# Shear modulus, elastic constant C11 and bulk modulus for crystals of space group P-6m2

The shear modulus, elastic constant C11 and bulk modulus below were calculated for 11 crystals of space group P-6m2 with PET-MAD-S 1.6, using UPET 0.3.1.

| crystal | shear modulus (GPa) | C11 (GPa) | bulk modulus (GPa) |
|---|---|---|---|
| K2ZnCdP2 | 25.9 | 109.5 | 38.9 |
| TiAl2Cu | 57.4 | 142.8 | 100.2 |
| ScCu2IN2 | 35.2 | 172.3 | 112.5 |
| Ti4AlSbC2 | 94.8 | 261.0 | 138.2 |
| Zr2WMoN4 | 25.4 | 304.0 | 228.5 |
| ZrTaNb2N4 | 178.3 | 480.4 | 241.4 |
| HfNb2WN4 | 161.6 | 493.7 | 265.0 |
| HfNb3N4 | 181.9 | 497.9 | 247.6 |
| Ta2WN3 | 175.6 | 513.3 | 280.3 |
| Ta2Nb3N5 | 215.4 | 534.9 | 279.8 |
| NbW4MoC6 | 208.8 | 575.4 | 309.9 |

As elastic constant C11 rises, shear modulus mostly rises too. Against this tendency, the elastic constant C11 of Zr2WMoN4 exceeds that of TiAl2Cu (304.0 GPa against 142.8 GPa), while its shear modulus is lower: 25.4 GPa against 57.4 GPa. Averaged over the 5 crystals that contain niobium, the shear modulus is 189.2 GPa. Over the remaining crystals it is 69.0 GPa. Of all entries, Ta2Nb3N5 has the highest shear modulus (215.4 GPa) and Zr2WMoN4 the lowest (25.4 GPa).